We use VASP 6.6.1 with r2SCAN to calculate the densities of states near the Fermi level of 8 crystals of space group Amm2. The table shows the results. Before these calculations, we relax the crystal structures with PBEsol. The column for mean atomic mass needs no calculation, since the formula alone determines it.

```
crystal,DOS within 0.2 eV of the Fermi level (states/eV per atom),mean atomic mass (u)
LaZrCoAu,0.807,121.51
PdRu5SiGe2,0.743,87.23
FeCo,0.524,57.39
TiTaGe2,0.420,93.52
TaCo4Ir2W,0.383,123.12
Ca2AgPb,0.378,98.81
Cu3AgPt2,0.331,114.78
VWSi3Ge,0.312,65.28
```

Sorting the crystals by density of states near the Fermi level does not bring the mean atomic mass into any clear order. LaZrCoAu has the highest density of states near the Fermi level in the table (0.807 states/eV per atom), and VWSi3Ge has the lowest density of states near the Fermi level (0.312 states/eV per atom).